Table of band gaps for crystals of space group R3

For 6 crystals of space group R3 I have put together the band gaps below. None of these numbers are measured. They come from HSE06@PBE calculations run in GPAW. Before these calculations, the structures were relaxed with rev-vdW-DF2, which is a different method from the one used for the values here. The mean atomic mass is not a result of the calculations. It follows directly from the formula.

```
crystal    band gap (eV)  mean atomic mass (u)
LiAgReI6            1.61                 118.0
ZrHfPtSe6           1.13                 104.3
ZrPtSnSe6           1.14                  97.6
CdSnP2S6            2.47                  48.5
MgSi2GeO6           4.16                  24.9
AlGa2B3N6           3.51                  23.6
```

The band gap ranges from 1.13 eV for ZrHfPtSe6 up to 4.16 eV for MgSi2GeO6. On the whole, the mean atomic mass goes down as the band gap goes up: where the band gap is larger, the mean atomic mass is mostly lower. The tendency does not hold for LiAgReI6 and ZrHfPtSe6. Although LiAgReI6 has a larger band gap (1.61 eV against 1.13 eV), its mean atomic mass (118.0 u) is higher than that of ZrHfPtSe6 (104.3 u). Whether all of these crystals can be made is not something these calculations show. Some of them exist only on paper.